Computed density and volume per atom for a set of crystals that contain chlorine

For 7 crystals that contain chlorine, the density and volume per atom were calculated with PBEsol+D3(BJ) in GPAW, and the table gathers the results. The mean atomic mass is not a calculated result. It follows directly from the chemical formula.

```
crystal         structure  mean atomic mass (u)  density (g/cm³)  volume per atom (Å³)
NaCl            CsCl type                  29.2            2.506                 19.36
AgCl            rock salt                  71.7            6.121                 19.44
CuCl2              P4/mmm                  44.8            3.137                 23.72
TlCl            CsCl type                 119.9            7.892                 25.23
CaCl2              rutile                  37.0            2.276                 26.99
KCl             rock salt                  37.3            2.156                 28.71
CsPbCl3  cubic perovskite                  89.3            4.358                 34.02
```

In most rows, mean atomic mass and density move together: a higher mean atomic mass usually comes with a higher density. The rule does not hold for every pair. KCl has a higher mean atomic mass than NaCl (37.3 u against 29.2 u), yet a lower density (2.156 g/cm³ against 2.506 g/cm³). Although its atoms are heavier, KCl is less dense than NaCl. Its volume per atom of 28.71 Å³, against 19.36 Å³ for NaCl, accounts for this fully, since density is mean atomic mass over volume per atom. Of all the crystals listed, TlCl has the highest density (7.892 g/cm³) and KCl the lowest density (2.156 g/cm³).